The following values of density and Young's modulus were calculated for 11 crystals of two elements with PET-OMAD-S, using UPET 0.3.1.

| crystal | structure | density (g/cm³) | Young's modulus (GPa) |
|---|---|---|---|
| Ir3Ru | Cu3Au type | 20.298 | 639 |
| VW2 | Fmmm | 15.593 | 257 |
| InC | rock salt | 7.740 | 209 |
| AlNi | C2/m | 5.950 | 183 |
| CoSb | NiAs type | 9.226 | 177 |
| Cu2Pt | Immm | 14.102 | 135 |
| ScN | zinc blende | 3.456 | 132 |
| SiGe | P6_3/mmc | 3.941 | 116 |
| YAl | CsCl type | 4.253 | 91 |
| NaF | rock salt | 2.778 | 77 |
| Te3Se | Im-3m | 6.684 | 27 |

The highest density in the table belongs to Ir3Ru, at 20.298 g/cm³. The lowest density belongs to NaF, at 2.778 g/cm³. In most cases, a higher Young's modulus goes with a higher density. The tendency does not hold for ScN and Te3Se. Although ScN has the higher Young's modulus, 132 GPa compared with 27 GPa, its density of 3.456 g/cm³ is lower than the 6.684 g/cm³ of Te3Se. Likewise, InC has a higher Young's modulus than Cu2Pt (209 GPa and 135 GPa, respectively), while the density of InC (7.740 g/cm³) is lower than that of Cu2Pt (14.102 g/cm³).